## Results for crystals of space group Pm-3m: elastic constant C11 and volume per atom

We ran CHGNet 0.3.0 calculations in the chgnet package for 14 crystals of space group Pm-3m, and the table shows the resulting elastic constant C11 and volume per atom. The mean atomic mass column needs no calculation of its own, since the formula fixes it.

```
crystal,mean atomic mass (u),C11 (GPa),volume per atom (Å³)
Sr3BiAs,109.35,66,39.56
Sr3BiP,100.56,61,38.31
Ba3PbO,127.04,51,34.21
Te,127.60,44,32.56
Sr3BiN,97.17,45,28.99
Sr3PbO,97.21,77,28.42
Se,78.97,135,21.82
S,32.06,89,16.83
LaRh3B,91.69,210,15.79
NdRh3B,92.76,229,15.51
CeRh3B,91.93,271,15.28
HfRh3B,99.61,312,14.07
Mg3CuO4,25.06,209,9.59
Mg3NiO4,24.45,214,9.52
```

Crystals with a higher elastic constant C11 tend to have a smaller volume per atom, though not in every case. The trend does not hold for Sr3BiAs and Te. Sr3BiAs has a higher elastic constant C11 than Te (66 GPa and 44 GPa). Its volume per atom of 39.56 Å³ is still larger than the 32.56 Å³ of Te.